Films that contain ruthenium compared by mean nearest-neighbour distance and surface energy

The table below lists the calculated mean nearest-neighbour distance and surface energy of 8 films that contain ruthenium. All values were obtained with SevenNet-0 in SevenNet.

```
crystal,crystal structure,film,mean nearest-neighbour distance (Å),surface energy (J/m²)
RhRu2(001),C2/m,18.4 Å,2.6258,2.301
Ru3Re(0001),P6_3/mmc,6.4 Å,2.6065,2.648
TiAlCoRu(110),F-43m,10.4 Å,2.5021,1.888
Al2CoRu(110),P4/mmm,6.2 Å,2.4810,2.339
CoNiCuRu(100),I-4m2,5.3 Å,2.4691,1.845
Al2NiRu(110),P4/mmm,4.2 Å,2.4568,1.733
Al4CuRu(100),P4/nmm,4.1 Å,2.4372,1.184
NbRuO4(100),Cmmm,9.7 Å,1.9484,1.101
```

- A larger mean nearest-neighbour distance usually goes along with a higher surface energy, although the pattern is not strict.
- The trend fails for RhRu2(001) against Ru3Re(0001): RhRu2(001) leads in mean nearest-neighbour distance (2.6258 Å against 2.6065 Å), but its surface energy is lower (2.301 J/m² against 2.648 J/m²).
- Of all the entries, RhRu2(001) shows the largest mean nearest-neighbour distance and NbRuO4(100) the smallest: 2.6258 Å against 1.9484 Å.